The maximum shift of a host atom and outward shift of the neighbours of silicon vacancies

The table below holds the maximum shift of a host atom and outward shift of the neighbours of 10 silicon vacancies. All values were calculated with Tersoff in LAMMPS.

```
crystal  crystal structure                                        defect  max. shift of a host atom (Å)  mean outward shift of neighbours (Å)
Si5Ge3                Cmm2    Si vacancy (site 3 of 3), cell of 31 atoms                           0.24                                 0.181
Si11Ge                P3m1  Si vacancy (site 10 of 11), cell of 35 atoms                           0.27                                 0.267
SiGe                  Pmm2    Si vacancy (site 3 of 4), cell of 23 atoms                           1.41                                -0.468
SiGe7                   Cm                  Si vacancy, cell of 31 atoms                           0.14                                 0.121
SiO2                P6_322                  Si vacancy, cell of 35 atoms                           0.34                                -0.044
Si4Ge3                 R3m    Si vacancy (site 6 of 8), cell of 41 atoms                           2.48                                -0.591
Si13Ge                 R3m   Si vacancy (site 6 of 13), cell of 41 atoms                           1.15                                -0.464
SiGe3                 C2/m   Si vacancy (next to 4 Ge), cell of 31 atoms                           0.12                                 0.108
Si5Ge2                 R3m   Si vacancy (site 6 of 10), cell of 41 atoms                           1.16                                -0.468
Si3C                    Pm    Si vacancy (site 2 of 9), cell of 23 atoms                           0.90                                -0.445
```

No crystal in the table exceeds the maximum shift of a host atom of the Si vacancy in Si4Ge3 (2.48 Å), and none falls below that of the Si vacancy in SiGe3 (0.12 Å). Crystals with a larger outward shift of the neighbours tend to have a smaller maximum shift of a host atom. An exception is the Si vacancy in Si11Ge: its outward shift of the neighbours is larger than that of the Si vacancy in SiGe3 (0.267 Å against 0.108 Å), yet its maximum shift of a host atom is larger (0.27 Å against 0.12 Å).